SIESTA calculations with PBE supplied the volume per atom and formation energy of the 12 crystals of space group P-6 tabulated below.

| crystal | volume per atom (Å³) | formation energy (eV/atom) |
|---|---|---|
| Ba2CuS3 | 34.65 | −1.22 |
| CaHgGeSe3 | 32.23 | −0.57 |
| Sr2CuS3 | 31.03 | −1.20 |
| Ta3Al3N8 | 14.24 | −1.24 |
| Zr3Si3N8 | 13.95 | −1.24 |
| Hf3Si3N8 | 13.79 | −1.29 |
| Ni3Ir3Si2Ge | 12.84 | −0.42 |
| V3Al3N8 | 12.75 | −1.09 |
| Si3Ge3N8 | 11.79 | −0.60 |
| Ta5NbN6 | 11.60 | −1.37 |
| TaMoN2 | 11.31 | −0.97 |
| Al3P3N8 | 11.11 | −0.82 |

Between Ta5NbN6, at −1.37 eV/atom, and Ni3Ir3Si2Ge, at −0.42 eV/atom, lie all other formation energies of the table. Sorting the table by volume per atom does not bring the formation energies into any clear order.